## Summary: work function and density of states near the Fermi level of films that contain zirconium

For 14 films that contain zirconium I computed the work function and density of states near the Fermi level with revPBE in SIESTA. The table gives the results. Before these calculations, the structures were relaxed with PBE.

```
crystal            crystal structure                     film  work function (eV)  DOS within 0.2 eV of the Fermi level (states/eV per atom)
ZrMoTe8(100)                    P422                    6.6 Å                4.28                                                      0.625
ZrTiGe2(11-20)                  R-3m                    7.6 Å                4.02                                                      0.767
ZrZnAgC2(100)                  I-4m2                    8.1 Å                3.80                                                      0.286
ZrTaW2Si4(010)                     –  10 Å, Ta at the surface                3.72                                                      0.863
Zr3PtRuW2Si2(010)                  –  12 Å, Pt at the surface                3.56                                                      0.707
Zr3RuW2Si3(010)                    –  12 Å, Si at the surface                3.41                                                      0.752
ZrHfW2Si4(010)                     –  10 Å, Hf at the surface                3.28                                                      0.670
ZrNi(001)                       Cmcm                   12.2 Å                3.11                                                      0.827
ZrWSi2(010)                        –  10 Å, Zr at the surface                3.06                                                      0.674
Zr3TiRuW2Si2(010)                  –  12 Å, Ti at the surface                2.93                                                      0.883
ZrTi7N4(010)                    Amm2                   10.5 Å                2.79                                                      0.826
ZrTiN2(100)                     Pmmn                    4.6 Å                2.70                                                      0.505
ZrHfN2(010)                     C2/m                    6.5 Å                2.60                                                      0.453
ZrMoN2(11-20)                  P-6m2                    3.7 Å                2.59                                                      0.658
```

Zr3TiRuW2Si2(010) has the highest density of states near the Fermi level in the table (0.883 states/eV per atom), and ZrZnAgC2(100) has the lowest density of states near the Fermi level (0.286 states/eV per atom). The density of states near the Fermi level and the work function do not appear to be related in any clear way here. The density of states near the Fermi level hardly separates ZrHfW2Si4(010) (0.670 states/eV per atom) from ZrMoN2(11-20) (0.658 states/eV per atom), but the work function does, at 3.28 eV and 2.59 eV.